Crystals of space group R-3m: computed elastic constant C13 and shear modulus

Below you will find elastic constant C13 and shear modulus of 16 crystals of space group R-3m. The numbers come from PBE calculations run in VASP.

| crystal | C13 (GPa) | shear modulus (GPa) |
|---|---|---|
| Si5GeN8 | 80.1 | 232 |
| InAlN2 | 81.4 | 123 |
| AlAgO2 | 60.5 | 61 |
| MnO | 102.6 | 46 |
| MnS | 52.3 | 42 |
| SiSn | 23.5 | 37 |
| Hf2Si | 92.2 | 36 |
| Ti2Si | 88.4 | 33 |
| Zr2Si | 78.0 | 33 |
| LiYS2 | 21.7 | 28 |
| KYF4 | 25.2 | 26 |
| Pb2TeS | 33.6 | 26 |
| BaMgSe2 | 30.9 | 20 |
| NaAsF4 | 35.6 | 18 |
| CsRbCl2 | 10.1 | 7 |
| CsRbBr2 | 8.6 | 6 |

For shear modulus, the range runs from 6 GPa for CsRbBr2 up to 232 GPa for Si5GeN8. In most cases a higher elastic constant C13 goes along with a higher shear modulus. Hf2Si goes against this: its elastic constant C13 is higher than that of AlAgO2 (92.2 GPa against 60.5 GPa), yet its shear modulus is lower (36 GPa against 61 GPa).